Calculated band gap, mean nearest-neighbour distance and density of crystals that contain strontium

For 11 crystals that contain strontium, the band gap, mean nearest-neighbour distance and density were calculated with LAK in VASP 6.6.1 and are given in the table. The mean atomic mass column is derived from the formula, not from the calculations.

| crystal | structure | band gap (eV) | mean nearest-neighbour distance (Å) | mean atomic mass (u) | density (g/cm³) |
|---|---|---|---|---|---|
| Sr3P2O8 | R-3m | 6.49 | 1.7635 | 34.83 | 4.455 |
| SrSb2O6 | P-31m | 3.75 | 2.0615 | 47.46 | 5.375 |
| Sr2ScNbO6 | I4/m | 3.58 | 2.1378 | 40.91 | 5.057 |
| SrSnO3 | Imma | 2.70 | 2.1567 | 50.87 | 6.263 |
| Sr2CaAsBr3 | P4/mmm | 1.91 | 3.0686 | 75.71 | 3.707 |
| SrBi2O6 | P-31m | 1.58 | 2.1811 | 66.84 | 6.785 |
| Sr2YFeO6 | Fm-3m | 0.96 | 2.0981 | 41.60 | 5.179 |
| SrPbO3 | Imma | 0.71 | 2.2568 | 68.56 | 7.421 |
| Sr2PdO3 | Immm | 0.69 | 2.1992 | 54.94 | 5.824 |
| BaSrPb2O6 | Imm2 | 0.53 | 2.2766 | 73.53 | 7.697 |
| SrGa2 | P6/mmm | 0.00 | 2.8496 | 75.69 | 4.728 |

Crystals with a larger band gap tend to have a smaller mean nearest-neighbour distance. The tendency does not hold for Sr2CaAsBr3 and Sr2PdO3. Although Sr2CaAsBr3 has a larger band gap, 1.91 eV against 0.69 eV, its mean nearest-neighbour distance of 3.0686 Å is larger than the 2.1992 Å of Sr2PdO3. The largest band gap in the table belongs to Sr3P2O8, at 6.49 eV, and the smallest to SrGa2, at 0.00 eV.